## Table of mean nearest-neighbour distance, density and bulk modulus for crystals that contain nitrogen

For 9 crystals that contain nitrogen, the mean nearest-neighbour distance, density and bulk modulus were calculated with PET-MAD-S 1.6+D3(BJ) using UPET. The values are given below.

```
crystal	structure	mean nearest-neighbour distance (Å)	density (g/cm³)	bulk modulus (GPa)
YSc2InN4	Cmme	2.2716	5.9	185
Sn2BrN	Pmn2_1	2.3807	6.1	28
YAlGaN3	Cc	1.9522	5.0	173
InN	wurtzite	2.1528	6.9	143
Sc4AlGaN6	Pmmm	2.1316	4.8	212
YSc5N6	C2/m	2.2310	4.7	190
YSc5N6	P2/m	2.2359	4.7	190
YScN2	Cm	2.2876	5.2	165
Sc5Al3N8	Cmm2	2.0966	4.3	220
```

A higher density mostly goes together with a lower bulk modulus in this table. A counterexample is given by Sc4AlGaN6 and YSc5N6 (C2/m). Although Sc4AlGaN6 has the higher density (4.8 g/cm³ against 4.7 g/cm³), a higher bulk modulus is obtained for it (212 GPa against 190 GPa). In terms of bulk modulus, Sc5Al3N8 comes out on top with 220 GPa, and Sn2BrN at the bottom with 28 GPa.